This section reports calculated values of the elastic constant C13, volume per atom and density for 20 crystals that contain barium. All calculations were carried out in SevenNet at the SevenNet-0 level.

| crystal | C13 (GPa) | volume per atom (Å³) | density (g/cm³) |
|---|---|---|---|
| BaLaCu2O6 (P4/mmm) | 104 | 12.17 | 6.8 |
| Ba2HfNbO6 (P4/mmm) | 96 | 14.60 | 7.3 |
| BaHf2PbO6 (P4/mmm) | 92 | 14.60 | 9.1 |
| BaLaAlO4 (I4mm) | 89 | 13.93 | 6.3 |
| BaHfSnPbO6 (P4/mmm) | 88 | 14.50 | 8.4 |
| BaSn2PbO6 (P4/mmm) | 84 | 14.38 | 7.8 |
| BaCaZrTiO6 (P4mm) | 83 | 14.39 | 4.8 |
| BaSiCO (P3m1) | 70 | 16.32 | 4.9 |
| Ba2SnPbO6 (P4/mmm) | 61 | 15.62 | 7.4 |
| Ba2NbBiO6 (P4/mmm) | 56 | 16.35 | 6.8 |
| BaFe2AsP (I4mm) | 46 | 19.08 | 6.2 |
| BaCaF4 (R-3m) | 45 | 17.39 | 4.0 |
| BaCuO3 (P6_3/mmc) | 41 | 14.10 | 5.9 |
| BaReF6 (R-3m) | 37 | 15.49 | 5.9 |
| Ba2Ca2Zn3HgO8 (P4/mmm) | 25 | 15.65 | 5.8 |
| BaGeO3 (P6_3/mmc) | 25 | 14.84 | 5.8 |
| BaLiBi (P-62m) | 22 | 35.39 | 5.5 |
| Ba4MgCdSn2 (R-3m) | 12 | 39.04 | 4.9 |
| Ba2CuS3 (P-6) | 8 | 35.56 | 3.4 |
| Ba3P (P6_3/mcm) | 0 | 60.97 | 3.0 |

Among the entries, BaLaCu2O6 has the highest elastic constant C13, at 104 GPa, and Ba3P has the lowest elastic constant C13, at 0 GPa. The volume per atom and the elastic constant C13 show a broad tendency to run in opposite directions. Crystals with a larger volume per atom mostly have a lower elastic constant C13. The trend does not hold for all pairs. The volume per atom of BaSiCO is larger than that of BaCuO3 (16.32 Å³ against 14.10 Å³), but its elastic constant C13 is higher (70 GPa against 41 GPa).